# Crystals with the rutile structure and their lattice parameter a, density of states near the Fermi level and density

The lattice parameter a, density of states near the Fermi level and density were calculated for 8 crystals with the rutile structure. The method is r2SCAN+rVV10. The program is VASP.

```
crystal  a (Å)  DOS within 0.2 eV of the Fermi level (states/eV per atom)  density (g/cm³)
TiS2     5.842                                                       0.08            3.187
TiSe2    6.160                                                       0.14            5.057
MgSi2    5.162                                                       0.33            1.838
MgGe2    5.287                                                       0.41            3.742
VO2      4.533                                                       0.45            4.734
NbO2     4.934                                                       0.46            5.906
IrO2     4.493                                                       0.48           11.614
RuO2     4.468                                                       0.48            7.116
```

The density of states near the Fermi level and the lattice parameter a tend to move in opposite directions. A higher density of states near the Fermi level mostly goes with a smaller lattice parameter a. TiSe2 is an exception. Its density of states near the Fermi level is higher than that of TiS2 (0.14 states/eV per atom against 0.08 states/eV per atom). But its lattice parameter a is larger: 6.160 Å against 5.842 Å. Split the table into the 4 crystals that contain oxygen and the rest. The mean lattice parameter a is 4.607 Å for the first group and 5.613 Å for the second.